# The volume per atom, formation energy and density of crystals that contain hafnium, calculated

Calculated values of volume per atom, formation energy and density follow for 8 crystals that contain hafnium. Method: PET-MAD-S 1.6. Program: UPET. The column of mean atomic mass needs no calculation, only the formula.

```
crystal   structure  volume per atom (Å³)  formation energy (eV/atom)  mean atomic mass (u)  density (g/cm³)
Hf2TiC3        Cmmm                11.811                      -1.064                 73.48            10.33
Hf2CN         P-6m2                12.072                      -1.408                 95.75            13.17
Zr5HfN4          Pm                14.669                      -1.572                 69.06             7.82
HfTa3Si4         Pm                15.416                      -0.585                104.21            11.22
HfTi3Ge4       Pmmm                16.538                      -0.464                 76.58             7.69
HfPdGe       P4/nmm                18.258                      -0.317                119.18            10.84
Hf3W3Sb2        R32                18.550                      -0.020                166.31            14.89
HfSi2      fluorite                20.475                       0.270                 78.22             6.34
```

A larger volume per atom tends to go with a higher formation energy, though not in every case. Zr5HfN4 goes against this. Its volume per atom is larger than that of Hf2TiC3 (14.669 Å³ against 11.811 Å³), yet its formation energy is lower (-1.572 eV/atom against -1.064 eV/atom). Of the crystals listed, HfSi2 has the highest formation energy (0.270 eV/atom). The lowest belongs to Zr5HfN4 (-1.572 eV/atom).